### Calculated maximum shift of a host atom and outward shift of the neighbours of point defects in crystals that contain silicon

For 8 point defects in crystals that contain silicon, we calculated the maximum shift of a host atom and outward shift of the neighbours with PBEsol, using Quantum ESPRESSO. The results are collected in the table below.

\begin{tabular}{lrrrr}
\hline
crystal & crystal structure & defect & max. shift of a host atom (Å) & mean outward shift of neighbours (Å) \\
\hline
CoSi & P2\_13 & Co vacancy, cell of 31 atoms & 0.1 & 0.0 \\
Si9Ge5 & R3m & Si vacancy (site 5 of 9), cell of 41 atoms & 0.4 & -0.4 \\
SiGe2Sn3N8 & C2/m & Si-on-Sn antisite (6-fold site), cell of 28 atoms & 0.2 & -0.2 \\
Si5GeN8 & Pm & Si vacancy (site 3 of 5), cell of 27 atoms & 0.2 & 0.1 \\
ZrSiC2 & P6\_3mc & C vacancy (3-fold site), cell of 31 atoms & 0.3 & 0.1 \\
Si3Ge & R-3m & Si-on-Ge antisite, cell of 32 atoms & 0.1 & -0.1 \\
SiC & wurtzite & C vacancy, cell of 47 atoms & 0.1 & 0.0 \\
Si2GeN4 & P2\_1/m & Si-on-Ge antisite, cell of 28 atoms & 0.1 & -0.1 \\
\hline
\end{tabular}

The mean outward shift of the neighbours is −0.1 Å among the 5 entries that contain germanium and 0.0 Å among those that do not. The maximum shift of a host atom and the outward shift of the neighbours do not appear to be related in any systematic way here.